Below are 12 crystals of two elements, each with its formation energy and mean nearest-neighbour distance as calculated with PBE+D3(BJ) in VASP.

```
crystal,structure,formation energy (eV/atom),mean nearest-neighbour distance (Å)
Se3S5,Cm,0.1472,2.20
PSe,P-3m1,0.0497,2.51
Se5S4,P1,-0.0028,2.26
MoN,I4/mmm,-0.2225,2.08
PdS2,CdI2 type,-0.3066,2.40
PdS2,Pa-3,-0.3553,2.19
CdSe,wurtzite,-0.5454,2.65
LuTe,zinc blende,-0.6322,2.88
ZrSe2,P4_2/nmc,-1.0998,2.68
Sb2O3,P2_1/c,-1.3647,2.00
ZrS2,fluorite,-1.4326,2.68
TiCl4,C2/c,-1.6540,2.26
```

Sorting by mean nearest-neighbour distance leaves the formation energy without a recognizable pattern. Averaged over the 5 crystals that contain selenium, the formation energy is -0.2902 eV/atom, compared with -0.8526 eV/atom for the rest. Se3S5 has the highest formation energy in the table, at 0.1472 eV/atom, and TiCl4 the lowest, at -1.6540 eV/atom. The mean nearest-neighbour distance hardly separates CdSe (2.65 Å) from ZrS2 (2.68 Å), while the formation energy does: -0.5454 eV/atom against -1.4326 eV/atom.